This exercise uses 10 crystals that contain hafnium. Their formation energy and minimum direct gap come from calculations with PBEsol in Quantum ESPRESSO. The mean atomic mass was worked out from the formula. It is not a result of the calculations.

```json
[
  {"crystal": "ZrHf3O8 (Amm2)", "formation energy (eV/atom)": -3.599, "minimum direct gap (eV)": 4.5, "mean atomic mass (u)": 62.9},
  {"crystal": "ZrHf2GeO8 (I-42m)", "formation energy (eV/atom)": -3.132, "minimum direct gap (eV)": 4.4, "mean atomic mass (u)": 54.1},
  {"crystal": "ZrHf2SiO8 (I-42m)", "formation energy (eV/atom)": -3.389, "minimum direct gap (eV)": 4.2, "mean atomic mass (u)": 50.4},
  {"crystal": "Mg4HfTiO8 (P222_1)", "formation energy (eV/atom)": -3.024, "minimum direct gap (eV)": 3.7, "mean atomic mass (u)": 32.3},
  {"crystal": "HfSnO4 (P2_12_12)", "formation energy (eV/atom)": -2.666, "minimum direct gap (eV)": 3.1, "mean atomic mass (u)": 60.2},
  {"crystal": "Sr2HfTiO6 (C2/m)", "formation energy (eV/atom)": -3.360, "minimum direct gap (eV)": 2.8, "mean atomic mass (u)": 49.8},
  {"crystal": "ZrHf2GeO8 (R3m)", "formation energy (eV/atom)": -2.920, "minimum direct gap (eV)": 2.3, "mean atomic mass (u)": 54.1},
  {"crystal": "Ca3HfTiO7 (I4mm)", "formation energy (eV/atom)": -3.209, "minimum direct gap (eV)": 2.0, "mean atomic mass (u)": 38.2},
  {"crystal": "Hf2SiN4 (Imma)", "formation energy (eV/atom)": -1.335, "minimum direct gap (eV)": 1.3, "mean atomic mass (u)": 63.0},
  {"crystal": "HfGeTe4 (Cmc2_1)", "formation energy (eV/atom)": -0.461, "minimum direct gap (eV)": 0.2, "mean atomic mass (u)": 126.9}
]
```

- The minimum direct gap ranges from 0.2 eV for HfGeTe4 to 4.5 eV for ZrHf3O8.
- As a rule, the minimum direct gap is smaller in the crystals whose formation energy is higher. The rule is not strict.
- Not every pair follows the trend. Take HfSnO4 and Ca3HfTiO7, with a formation energy of -2.666 eV/atom and -3.209 eV/atom. The minimum direct gap values are 3.1 eV and 2.0 eV. So the minimum direct gap of HfSnO4 is larger, against the trend.